We calculate the density and band gap of 12 crystals that contain indium with r2SCAN, running VASP, and collect the results in this table. The formula alone fixes the mean atomic mass, so this column is not a calculated result.

```
crystal              mean atomic mass (u)  density (g/cm³)  band gap (eV)
Al2InBP4 (P3m1)                      37.9              3.2           0.39
ScAlInN3 (Imm2)                      38.1              5.8           2.36
TiInP2 (P4/mmm)                      56.2              5.0           0.00
InP (I4/mcm)                         72.9              5.8           0.00
CaMgInAgSe4 (I-4)                    75.4              4.3           1.72
GaInAs2 (I-42d)                      83.6              5.4           0.43
InAgSe2 (P-4m2)                      95.2              5.6           0.17
Zr10AlIn6Sn (P-31m)                  97.0              7.3           0.00
In6Sb5N (P31m)                      109.3              5.9           0.00
In4CuAu (I422)                      120.0              9.5           0.00
In2Au2SnSb (Amm2)                   144.0              9.6           0.00
InBi (C2/m)                         161.9              9.0           0.00
```

The mean atomic mass and the density tend to rise together: a higher mean atomic mass usually comes with a higher density. CaMgInAgSe4 and ScAlInN3 run against this tendency: CaMgInAgSe4 has the higher mean atomic mass (75.4 u against 38.1 u), yet its density is lower (4.3 g/cm³ against 5.8 g/cm³). The atoms of CaMgInAgSe4 occupy 29.24 Å³ each, compared with 10.88 Å³ for ScAlInN3. This larger volume per atom outweighs the heavier atoms and makes CaMgInAgSe4 the less dense of the two. The mean atomic mass of GaInAs2 (83.6 u) is higher than that of InP (72.9 u), and still the density of GaInAs2, 5.4 g/cm³, is lower than the 5.8 g/cm³ of InP. This pair also runs against the tendency. More room per atom explains why GaInAs2 falls below InP in density even with heavier atoms: the volume per atom is 25.49 Å³ for GaInAs2 and 20.98 Å³ for InP. In2Au2SnSb has the highest density in the table, at 9.6 g/cm³, and Al2InBP4 has the lowest, at 3.2 g/cm³.